Listed here are 18 crystals of two elements with their density of states near the Fermi level and mean nearest-neighbour distance. These are calculated values, obtained with r2SCAN+D4 in VASP, not measurements. The mean atomic mass listed here follows from the formula alone and is not an output of the calculations.

```
crystal               DOS within 0.2 eV of the Fermi level (states/eV per atom)  mean nearest-neighbour distance (Å)  mean atomic mass (u)
SiC (rock salt)                                                           0.090                                2.008                    20
TmN (rock salt)                                                           2.246                                2.395                    91
Al2Cu (antifluorite)                                                      0.267                                2.473                    39
Al2Au (antifluorite)                                                      0.293                                2.592                    84
GaS (rock salt)                                                           0.397                                2.595                    51
LiAg (CsCl type)                                                          0.272                                2.709                    57
SiTe2 (CdI2 type)                                                         0.421                                2.713                    94
Al3Cu (Cu3Au type)                                                        0.342                                2.736                    36
GaBi (zinc blende)                                                        0.059                                2.739                   139
AlSb (R-3m)                                                               0.433                                2.797                    74
MgAg2 (Cmcm)                                                              0.303                                2.820                    80
MgAg (CsCl type)                                                          0.273                                2.847                    66
TmAs (rock salt)                                                          2.522                                2.883                   122
GaTe (rock salt)                                                          0.375                                2.914                    99
LaS (rock salt)                                                           0.546                                2.932                    85
AuSb2 (fluorite)                                                          0.338                                2.947                   147
BaIn4 (I4/mmm)                                                            0.239                                3.070                   119
CaTl (CsCl type)                                                          0.448                                3.334                   122
```

Among these crystals the mean nearest-neighbour distance is largest for CaTl and smallest for SiC, with values of 3.334 Å and 2.008 Å. The mean atomic mass and the mean nearest-neighbour distance tend to go together here. Where the mean atomic mass is higher, the mean nearest-neighbour distance is mostly larger as well. Compare TmN with Al3Cu: the mean atomic mass of TmN is higher (91 u against 36 u), while its mean nearest-neighbour distance is smaller (2.395 Å against 2.736 Å). This runs against the tendency.